Notes on crystals of two elements: Fermi velocity and density of states near the Fermi level

Calculations with HSE06 in VASP 6.6.1 give the Fermi velocity and density of states near the Fermi level of 15 crystals of two elements. The table collects the results. The crystal structures had been relaxed beforehand with PBEsol. The mean atomic mass depends only on the formula. It is therefore not an outcome of the calculations.

```
crystal	structure	mean atomic mass (u)	mean Fermi velocity (×10⁵ m/s)	DOS within 0.2 eV of the Fermi level (states/eV per atom)
AgRu	R-3m	104.47	6.046	0.9
AgRu	CsCl type	104.47	6.751	0.8
V3N	P-6m2	41.71	3.167	0.8
AlMo3	Fm-3m	78.71	5.908	0.6
ZnPd3	Cmmm	96.16	5.583	0.5
BaSi2	P6/mmm	64.50	7.091	0.5
HgTe	P6_3/mmc	164.09	3.128	0.4
HgSe	rock salt	139.78	6.898	0.4
AlTe	rock salt	77.29	11.201	0.4
Cd3N	P-6m2	87.81	7.010	0.4
ZnTe	rock salt	96.49	6.825	0.4
AuPt	R-3m	196.03	10.763	0.3
BaSi2	CdI2 type	64.50	6.819	0.2
HgO	I4/mmm	108.29	3.397	0.2
ZrSe	NiAs type	85.10	6.018	0.2
```

Among these crystals, the Fermi velocity of AlTe is highest, namely 11.201 ×10⁵ m/s. That of HgTe is lowest, namely 3.128 ×10⁵ m/s. For these crystals, the Fermi velocity and the density of states near the Fermi level appear to be unrelated. In Fermi velocity, V3N and HgTe are nearly alike, at 3.167 ×10⁵ m/s and 3.128 ×10⁵ m/s. In density of states near the Fermi level they differ clearly, at 0.8 states/eV per atom and 0.4 states/eV per atom.